### Crystals of space group Amm2: volumes per atom

Below are the volumes per atom of 8 crystals of space group Amm2. They were calculated with VASP, using PBE. Mean atomic masses were taken from the formulas and did not come from the calculations.

```json
[
  {"crystal": "MgO", "volume per atom (Å³)": 9.62, "mean atomic mass (u)": 20.15},
  {"crystal": "Ti3Ta5", "volume per atom (Å³)": 17.93, "mean atomic mass (u)": 131.04},
  {"crystal": "BeB2P3", "volume per atom (Å³)": 13.96, "mean atomic mass (u)": 20.59},
  {"crystal": "HfB2", "volume per atom (Å³)": 11.89, "mean atomic mass (u)": 66.70},
  {"crystal": "Be2H3O", "volume per atom (Å³)": 7.66, "mean atomic mass (u)": 6.17},
  {"crystal": "BeH2", "volume per atom (Å³)": 8.99, "mean atomic mass (u)": 3.68},
  {"crystal": "LaTiH3", "volume per atom (Å³)": 13.25, "mean atomic mass (u)": 37.96},
  {"crystal": "Ga3BAs4", "volume per atom (Å³)": 21.13, "mean atomic mass (u)": 64.96}
]
```

Of all entries, the volume per atom of Ga3BAs4 was largest (21.13 Å³), and that of Be2H3O was smallest (7.66 Å³). A larger volume per atom generally went together with a higher mean atomic mass. BeB2P3 and HfB2 did not follow this tendency. BeB2P3 had the larger volume per atom of the two (13.96 Å³ against 11.89 Å³), but its mean atomic mass of 20.59 u was lower than the 66.70 u of HfB2.